This table holds calculated maximum atomic spin moment and band gap of 7 crystals of space group C2/m. Method: HSEsol, program: VASP 6.6.1. Atomic positions and cells were first relaxed with r2SCAN. Mean atomic masses come from the formulas, not from the calculations.

<table>
<tr><th>crystal</th><th>mean atomic mass (u)</th><th>max. spin moment of an atom (μB)</th><th>band gap (eV)</th></tr>
<tr><td>MnH4Br2O2</td><td>27.86</td><td>4.578</td><td>4.348</td></tr>
<tr><td>Cr5Te8</td><td>98.52</td><td>3.467</td><td>0.000</td></tr>
<tr><td>V3MoSe8</td><td>73.38</td><td>1.891</td><td>0.000</td></tr>
<tr><td>Na2MnO3</td><td>24.82</td><td>3.039</td><td>3.264</td></tr>
<tr><td>MnH4Cl2O2</td><td>17.99</td><td>4.585</td><td>4.891</td></tr>
<tr><td>MgMnO2</td><td>27.81</td><td>4.525</td><td>3.500</td></tr>
<tr><td>Cu2As2O7</td><td>35.36</td><td>0.771</td><td>3.032</td></tr>
</table>

A larger band gap is mostly found in crystals whose maximum atomic spin moment is larger. Cr5Te8 does not fit this trend. Its maximum atomic spin moment is larger than that of Cu2As2O7 (3.467 μB against 0.771 μB), yet its band gap is smaller (0.000 eV against 3.032 eV).